The table gives band gap, formation energy and volume per atom for 12 crystals that contain calcium, calculated with SOGGA in VASP 6.6.1. These calculations say nothing about whether each crystal can be made. Some have only ever existed on paper.

| crystal | structure | band gap (eV) | formation energy (eV/atom) | volume per atom (Å³) |
|---|---|---|---|---|
| Ca3Zr2HfN6 | C2/m | 0.332 | -1.68 | 12.852 |
| CaMgGaAgSe4 | I-4 | 1.363 | -0.86 | 26.832 |
| CaCuBi | half-Heusler | 0.000 | -0.46 | 23.501 |
| CaCuBi | Pnma | 0.000 | -0.47 | 22.806 |
| Ca3ZrHf2N6 | C2/m | 0.348 | -1.71 | 12.756 |
| CaCdO2 | P4/nmm | 1.070 | -2.03 | 13.213 |
| CaCuBi | P6_3/mmc | 0.000 | -0.47 | 23.698 |
| Ba2Ca2BiSbS | I4mm | 0.381 | -1.34 | 34.377 |
| CaCuBi | P6_3mc | 0.000 | -0.48 | 22.687 |
| Ba2Ca2BiPS | I4mm | 0.257 | -1.24 | 32.244 |
| Ba2Ca2BiAsS | I4mm | 0.328 | -1.30 | 32.892 |
| CaCu2GeSe4 | I-42m | 0.654 | -0.57 | 23.090 |

A higher formation energy tends to go with a smaller band gap, though not in every case. One exception: CaMgGaAgSe4 has a higher formation energy than Ca3Zr2HfN6, -0.86 eV/atom against -1.68 eV/atom, but a larger band gap, 1.363 eV against 0.332 eV.